### Computed values of mean nearest-neighbour distance and elastic constant C33: crystals of space group P6_3mc

Listed below are 15 crystals of space group P6_3mc with their mean nearest-neighbour distance and elastic constant C33, as obtained from PBE calculations in the unnamed plane-wave code. These results do not indicate whether every crystal listed can be made. Some of them exist only on paper.

```json
[
  {"crystal": "TiNbAlC", "mean nearest-neighbour distance (Å)": 2.3224, "C33 (GPa)": 272},
  {"crystal": "ScNbInC", "mean nearest-neighbour distance (Å)": 2.4353, "C33 (GPa)": 224},
  {"crystal": "MoSiC2", "mean nearest-neighbour distance (Å)": 1.9371, "C33 (GPa)": 430},
  {"crystal": "Ti2AlN3", "mean nearest-neighbour distance (Å)": 1.9455, "C33 (GPa)": 288},
  {"crystal": "SiSnC2", "mean nearest-neighbour distance (Å)": 1.9656, "C33 (GPa)": 396},
  {"crystal": "WC", "mean nearest-neighbour distance (Å)": 2.0106, "C33 (GPa)": 452},
  {"crystal": "HfTiSbP", "mean nearest-neighbour distance (Å)": 2.5846, "C33 (GPa)": 194},
  {"crystal": "MgO", "mean nearest-neighbour distance (Å)": 1.9937, "C33 (GPa)": 201},
  {"crystal": "ZnS", "mean nearest-neighbour distance (Å)": 2.3569, "C33 (GPa)": 132},
  {"crystal": "CdO", "mean nearest-neighbour distance (Å)": 2.2221, "C33 (GPa)": 126},
  {"crystal": "NbSiC2", "mean nearest-neighbour distance (Å)": 1.9668, "C33 (GPa)": 325},
  {"crystal": "WSiC2", "mean nearest-neighbour distance (Å)": 1.9428, "C33 (GPa)": 455},
  {"crystal": "SiC", "mean nearest-neighbour distance (Å)": 1.8951, "C33 (GPa)": 532},
  {"crystal": "SnC", "mean nearest-neighbour distance (Å)": 2.2013, "C33 (GPa)": 275},
  {"crystal": "HfSiC2", "mean nearest-neighbour distance (Å)": 1.9586, "C33 (GPa)": 266}
]
```

- The table shows a tendency for the elastic constant C33 to be lower in crystals whose mean nearest-neighbour distance is larger.
- An exception is WC: its mean nearest-neighbour distance is larger than that of Ti2AlN3 (2.0106 Å against 1.9455 Å), but its elastic constant C33 is higher (452 GPa against 288 GPa).
- Of all entries, HfTiSbP has the largest mean nearest-neighbour distance, 2.5846 Å, and SiC the smallest mean nearest-neighbour distance, 1.8951 Å.